Crystals that contain manganese: maximum atomic spin moment and degree of spin polarisation near the Fermi level

Calculated values (LDA, CP2K) of the maximum atomic spin moment and degree of spin polarisation near the Fermi level are tabulated for 8 crystals that contain manganese. The mean atomic mass requires no calculation beyond the formula.

```
crystal            mean atomic mass (u)  max. spin moment of an atom (μB)  degree of spin polarisation (%)
MnMoO4 (Cmmm)                        36                             2.501                               35
MnFe2Si (Heusler)                    49                             2.680                               98
MnNi2P (Heusler)                     51                             3.512                                5
MnNi (CsCl type)                     57                             3.577                               65
RbMnP (P4/nmm)                       57                             1.839                               47
MnAs (rock salt)                     65                             3.757                                4
MnAs (P6_3/mmc)                      65                             3.579                               15
CaMnSn (P4/nmm)                      71                             3.861                               25
```

The maximum atomic spin moment ranges from 1.839 μB for RbMnP to 3.861 μB for CaMnSn. A higher mean atomic mass tends to go with a larger maximum atomic spin moment, though not in every case. An exception is RbMnP: its mean atomic mass is higher than that of MnFe2Si (57 u against 49 u), yet its maximum atomic spin moment is smaller (1.839 μB against 2.680 μB).